This log entry collects the Poisson's ratio, Fermi velocity, density of states near the Fermi level and Debye temperature of 12 crystals that contain rhodium, calculated at the r2SCAN level in VASP 6.6.1.

```
crystal	structure	Poisson's ratio	mean Fermi velocity (×10⁵ m/s)	DOS within 0.2 eV of the Fermi level (states/eV per atom)	elastic Debye temperature (K)
ThRh	Cmcm	0.412	6.1	0.58	163
RhPb	R-3m	0.388	6.5	0.51	184
Rh2Bi	antifluorite	0.384	6.4	0.47	222
YRh	CsCl type	0.357	5.1	0.54	267
Rh2Sb	antifluorite	0.355	7.3	0.40	303
ThRh3	Cu3Au type	0.313	4.6	0.84	318
TaRh	P4/mmm	0.347	6.3	0.73	322
PtRhSi	half-Heusler	0.338	9.3	0.32	359
Rh2As	antifluorite	0.336	8.1	0.34	372
NbRh	P4/mmm	0.346	6.3	0.79	376
MnCoRhGe	F-43m	0.321	6.6	0.27	415
VRh3	Cu3Au type	0.249	5.1	0.56	541
```

Looking down the Poisson's ratio column, the values run from 0.249 for VRh3 to 0.412 for ThRh. As a rule, though with exceptions, the Poisson's ratio is lower in crystals whose Debye temperature is higher. Compared with ThRh3, NbRh has a higher Debye temperature, 376 K against 318 K, and nevertheless a higher Poisson's ratio, 0.346 against 0.313. Each step down the group increases the Poisson's ratio, as the series Rh2As 0.336, Rh2Sb 0.355, Rh2Bi 0.384 shows.